Calculated net spin moments per atom of crystals that contain oxygen

This table gives calculated net spin moments per atom for 9 crystals that contain oxygen. The method is PBEsol+U, and the program is VASP 6.6.1. The geometries are those obtained by relaxing each crystal with PBEsol. Mean atomic masses are given by the formula of each crystal and are not results of the calculations.

| crystal | net moment per atom (μB) | mean atomic mass (u) |
|---|---|---|
| Cr2O3 (R-3c) | 0.00 | 30 |
| Zn3CoO4 (Pm) | 0.00 | 40 |
| ZnNi2O4 (I4_1/a) | 0.29 | 35 |
| CdNi2O4 (I4_1/a) | 0.29 | 42 |
| Ba2TiMnO6 (Fm-3m) | 0.30 | 47 |
| VO2 (rutile) | 0.33 | 28 |
| TaFePb2O6 (Pmna) | 0.50 | 75 |
| Mn2P2O7 (C2/m) | 0.91 | 26 |
| Gd2O3 (Ia-3) | 2.80 | 72 |

In this table, the net spin moment per atom and the mean atomic mass show no clear relation.